Band gaps of crystals of space group P6_3/mmc that contain oxygen, calculated values

For 10 crystals of space group P6_3/mmc that contain oxygen, we calculated the band gaps with PBE, using VASP. The results are given below. The crystal structures had been relaxed with PBEsol before these calculations. No calculation enters the mean atomic mass, which is fixed by the chemical formula.

| crystal | mean atomic mass (u) | band gap (eV) |
|---|---|---|
| LiNbO2 | 33 | 1.7 |
| BaGeO3 | 52 | 3.7 |
| BaTiO3 | 47 | 1.8 |
| ScInO3 | 42 | 2.4 |
| BaReO3 | 74 | 0.0 |
| Ba2Mn2Bi2O | 117 | 0.0 |
| Ba2Mn2Sb2O | 92 | 0.0 |
| PbTiO3 | 61 | 2.0 |
| BaRuO3 | 57 | 0.0 |
| Ba2Mn2As2O | 79 | 0.0 |

The band gap mostly decreases as the mean atomic mass increases. The trend does not hold for BaGeO3 and LiNbO2. Although the mean atomic mass of BaGeO3 is higher (52 u compared with 33 u), its band gap is larger, at 3.7 eV against 1.7 eV. The mean band gap is 0.0 eV among the 3 crystals that contain manganese and 1.7 eV among the rest.

Calculations with PBE usually underestimate band gaps relative to measurement.